For 20 films that contain aluminium, minimum direct gap, electron affinity and ionisation energy were computed at the PBE level using GPAW 26.7.0 and are summarized in the table. Input structures were relaxed with r2SCAN in a separate step.

\begin{tabular}{lrrrrr}
\hline
crystal & crystal structure & film & minimum direct gap (eV) & electron affinity (eV) & ionisation energy (eV) \\
\hline
AlInP2(100) & Pmn2\_1 & 8.0 Å & 2.13 & 3.59 & 5.6 \\
AlN(110) & zinc blende & 4.7 Å & 2.06 & 3.45 & 5.1 \\
AlInSbP(11-20) & R3m & 4.3 Å & 1.81 & 3.63 & 5.3 \\
AlGaIn2P4(010) & Cm & 8.1 Å & 1.70 & 3.91 & 5.3 \\
AlGaBAs3(11-20) & P3m1 & 3.8 Å & 1.68 & 3.64 & 5.3 \\
Al3AsPN(11-20) & P3m1 & 3.7 Å & 1.65 & 3.70 & 5.3 \\
AlAgO2(010) & Pna2\_1 & 3.4 Å & 1.61 & 4.46 & 6.1 \\
AlGa3P2N2(010) & Cm & 8.8 Å & 1.56 & 3.92 & 5.3 \\
AlGa2N3(100) & Imm2 & 4.7 Å & 1.52 & 3.97 & 5.4 \\
Al2InAs3(11-20) & P3m1 & 8.2 Å & 1.48 & 4.00 & 5.2 \\
Al4GaAs5(010) & Cm & 8.0 Å & 1.44 & 4.12 & 5.3 \\
Al2GaAs3(100) & Imm2 & 12.1 Å & 1.37 & 4.01 & 5.1 \\
AlSb(110) & – & 9 Å, Sb at the surface & 1.31 & 4.08 & 4.9 \\
InAlN2(100) & Pna2\_1 & 8.6 Å & 1.18 & 4.23 & 5.2 \\
Al2SbAs(110) & – & 9 Å, As at the surface & 1.00 & 4.08 & 5.0 \\
AlGa2SbAs2(100) & I-4m2 & 8.2 Å & 0.87 & 3.97 & 4.8 \\
Al2SbP(110) & – & 9 Å, P at the surface & 0.77 & 4.30 & 5.1 \\
Al2GaSb2As(010) & Imm2 & 12.7 Å & 0.72 & 4.26 & 4.8 \\
GaAlSb2(010) & Pmc2\_1 & 22.5 Å & 0.69 & 3.79 & 4.4 \\
AlGaInAs3(11-20) & P3m1 & 6.2 Å & 0.66 & 4.58 & 5.0 \\
\hline
\end{tabular}

Crystals with a larger minimum direct gap tend to have a smaller electron affinity. Compared with GaAlSb2(010), AlAgO2(010) has a larger minimum direct gap (1.61 eV against 0.69 eV), while its electron affinity is larger (4.46 eV against 3.79 eV). Among the listed crystals, electron affinity is largest for AlGaInAs3(11-20) (4.58 eV) and smallest for AlN(110) (3.45 eV).